### Computed values of density, band gap and volume per atom for crystals of three elements

Calculations with r2SCAN in the unnamed plane-wave code give the density, band gap and volume per atom listed below for 16 crystals of three elements. The mean atomic mass is given by the formula of each crystal and does not come from the calculations.

\begin{tabular}{lrrrr}
\hline
crystal & density (g/cm³) & mean atomic mass (u) & band gap (eV) & volume per atom (Å³) \\
\hline
V2AlC (P6\_3/mmc) & 5.0 & 35 & 0.00 & 11.8 \\
Ta4Re4H (P2) & 18.5 & 163 & 0.00 & 14.7 \\
LaCd3Co2 (P6/mmm) & 8.4 & 99 & 0.00 & 19.5 \\
CaPb3S4 (Pm-3m) & 6.3 & 99 & 0.68 & 26.0 \\
GaB3As4 (Pmm2) & 5.3 & 50 & 0.69 & 15.7 \\
Ga4SbP3 (Pmm2) & 4.6 & 62 & 0.85 & 22.2 \\
Al4SbP3 (P-4m2) & 3.0 & 40 & 0.98 & 22.5 \\
Ga4PN3 (I-42m) & 5.5 & 44 & 1.12 & 13.3 \\
Ga2InN3 (Cmc2\_1) & 6.5 & 49 & 1.39 & 12.6 \\
BiVO4 (I4\_1/a) & 7.1 & 54 & 2.48 & 12.7 \\
BaCaS2 (R-3m) & 3.6 & 60 & 2.49 & 27.9 \\
Si3C3N8 (P-6) & 3.4 & 17 & 2.69 & 8.2 \\
Rb2BrCl (R-3m) & 3.1 & 72 & 5.03 & 38.7 \\
ZrSiO4 (I4\_1/amd) & 4.6 & 31 & 5.25 & 10.9 \\
H7N2F (Pca2\_1) & 1.1 & 5 & 5.41 & 8.3 \\
H4NF (P6\_3mc) & 1.0 & 6 & 6.56 & 10.1 \\
\hline
\end{tabular}

The density ranges from 1.0 g/cm³ for H4NF to 18.5 g/cm³ for Ta4Re4H. The table shows a tendency for the band gap to be smaller in crystals whose density is higher. An exception is found in BiVO4 and V2AlC: although the density of BiVO4 is higher (7.1 g/cm³ against 5.0 g/cm³), its band gap is larger than that of V2AlC (2.48 eV against 0.00 eV).